Substitution energy, change in volume per atom and distance to the site's neighbours in a set of point defects in crystals that contain copper

The following table contains calculated values: the substitution energy, change in volume per atom and distance to the site's neighbours of 6 point defects in crystals that contain copper, obtained with BEEF-vdW in VASP.

\begin{tabular}{lrrrrr}
\hline
crystal & crystal structure & defect & substitution energy (eV) & change in volume (\%) & mean distance to neighbours (Å) \\
\hline
ZnCu2GeS4 & I-42m & Si-doped, cell of 40 atoms & -0.79 & -0.82 & 2.170 \\
V3Cu2 & I4/mmm & Ni-doped, cell of 25 atoms & -0.48 & -0.47 & 2.719 \\
CuPt7 & Fm-3m & Au-doped, cell of 32 atoms & 0.49 & 0.56 & 2.824 \\
Cu3SbS4 & I-42m & Bi-doped, cell of 32 atoms & 0.16 & 1.14 & 2.640 \\
TiAlCu2 & Heusler & Cd-doped, cell of 32 atoms & 1.00 & 1.30 & 2.708 \\
Cu2ZnSnS4 & I-4 & Ga-doped, cell of 40 atoms & 0.68 & 2.37 & 2.344 \\
\hline
\end{tabular}

The change in volume per atom is largest for Ga-doped Cu2ZnSnS4, at 2.37 %, and smallest for Si-doped ZnCu2GeS4, at -0.82 %. On the whole, the crystals with the larger change in volume per atom are also those with the higher substitution energy. Compare Bi-doped Cu3SbS4 with Au-doped CuPt7. The change in volume per atom is larger for Bi-doped Cu3SbS4 (1.14 %, against 0.56 %), while the substitution energy of Bi-doped Cu3SbS4 is lower (0.16 eV, against 0.49 eV).

The energies listed are for neutral defects, where atoms are exchanged with the pure elements.